Films that contain iron: mean nearest-neighbour distance and surface energy

The table lists mean nearest-neighbour distance and surface energy for 9 films that contain iron, all calculated with SevenNet-0 in SevenNet.

```
crystal         crystal structure    film  mean nearest-neighbour distance (Å)  surface energy (J/m²)
FePt(110)                  P4/mmm   5.7 Å                                 2.66                    1.8
LaFeGe3(100)                 I4mm   4.3 Å                                 2.50                    0.9
FeNi(101)                  P4/mmm  12.3 Å                                 2.47                    1.8
VFeCoSi(110)                F-43m   6.0 Å                                 2.37                    1.7
Fe3CoNi2(010)                C2/m   3.6 Å                                 2.39                    1.8
NbFeSb(110)          half-Heusler   6.3 Å                                 2.51                    1.4
MnFe3NiPt(110)               P4mm   5.4 Å                                 2.43                    1.7
FeNiB2(100)                 I-4m2   7.4 Å                                 1.91                    2.0
Fe2Ru(001)                   Fmmm   6.2 Å                                 2.54                    2.2
```

No clear relation between surface energy and mean nearest-neighbour distance shows up in this table.